**Calculated surface energy and mean nearest-neighbour distance for films with (101) faces**

Below are 8 films with (101) faces with their surface energy and mean nearest-neighbour distance, all computed at the PET-MAD-S 1.6 level using UPET.

| crystal | crystal structure | film | surface energy (J/m²) | mean nearest-neighbour distance (Å) |
|---|---|---|---|---|
| TaMoN(101) | P4/nmm | 8.6 Å | 3.360 | 2.117 |
| Ta2Co(101) | I4/mcm | 5.8 Å | 3.014 | 2.481 |
| NaGaSe2(101) | I4/mcm | 7.4 Å | 0.506 | 2.498 |
| WMoSi4(101) | P4/mmm | 11.9 Å | 2.345 | 2.552 |
| BaCu2As2(101) | I4/mmm | 11.8 Å | 0.716 | 2.574 |
| BaZn2P2(101) | I4/mmm | 11.4 Å | 0.737 | 2.579 |
| BaRu2As2(101) | I4/mmm | 11.8 Å | 1.360 | 2.608 |
| KInTe2(101) | I4/mcm | 11.3 Å | 0.365 | 2.962 |

Broadly, a larger mean nearest-neighbour distance goes with a lower surface energy in this set. BaRu2As2(101) runs against this trend: its mean nearest-neighbour distance is larger than that of NaGaSe2(101) (2.608 Å against 2.498 Å), yet its surface energy, at 1.360 J/m², is higher than the 0.506 J/m² of NaGaSe2(101).